# Refractive index and volume per atom of crystals of space group Pm

Using the unnamed code, the refractive index and volume per atom were calculated at the PBEsol level for 10 crystals of space group Pm, and the values are summarised in the following table.

| crystal | long-wavelength refractive index | volume per atom (Å³) |
|---|---|---|
| Cs3RbPb4Br12 | 2.025 | 36.201 |
| Zr3Si3N8 | 2.485 | 13.496 |
| CsRb3Pb4Br12 | 2.032 | 35.176 |
| Zn4SeS3 | 2.516 | 19.973 |
| ZrTi3O8 | 2.007 | 17.468 |
| Mg2ZnCdTe4 | 2.638 | 32.137 |
| Zr2Si3GeN8 | 2.421 | 12.737 |
| Ba2SrTi3O9 | 2.472 | 12.379 |
| Y2Au2S3O | 2.758 | 20.845 |
| Sc3Al5N8 | 2.360 | 11.696 |

No clear relationship between the volume per atom and the refractive index is apparent in this table. The highest refractive index in the table is that of Y2Au2S3O (2.758), and the lowest is that of ZrTi3O8 (2.007).